**Table of elastic constant C13 and formation energy for crystals that contain sulfur**

For 9 crystals that contain sulfur, the table gives the elastic constant C13 and formation energy as calculated with MACE-MPA-0 in MACE. Unlike the other values, the mean atomic mass follows directly from the formula.

| crystal | C13 (GPa) | mean atomic mass (u) | formation energy (eV/atom) |
|---|---|---|---|
| Sr2TiRuS6 (I4/m) | 63 | 51.65 | -1.1677 |
| YTiSO2 (P4/mmm) | 62 | 40.17 | -2.4620 |
| Sr2TiIrS6 (I4/m) | 58 | 60.77 | -1.1554 |
| GaAuS2 (R-3m) | 53 | 82.70 | -0.3838 |
| Cu2SeS (P3m1) | 50 | 59.53 | -0.1568 |
| SrZnS2 (R-3m) | 41 | 54.28 | -1.2096 |
| Zn5Hg3S8 (P3m1) | 39 | 74.07 | -0.5283 |
| Cd2Hg2SeS3 (R3m) | 31 | 100.14 | -0.3894 |
| Cd8TeSe3S4 (P3m1) | 29 | 87.00 | -0.6038 |

Sr2TiRuS6 shows the highest elastic constant C13 in the table, at 63 GPa, while Cd8TeSe3S4 has the lowest, at 29 GPa. As a rule, where the mean atomic mass is higher, the elastic constant C13 is lower. One departure is seen for Sr2TiIrS6, whose mean atomic mass of 60.77 u is higher than the 54.28 u of SrZnS2, while its elastic constant C13 of 58 GPa is higher than the 41 GPa of SrZnS2. The 3 crystals that contain titanium have a mean elastic constant C13 of 61 GPa, the others one of 40 GPa. Keep in mind that the calculations do not tell us which of these crystals can be made. Some of them exist only on paper.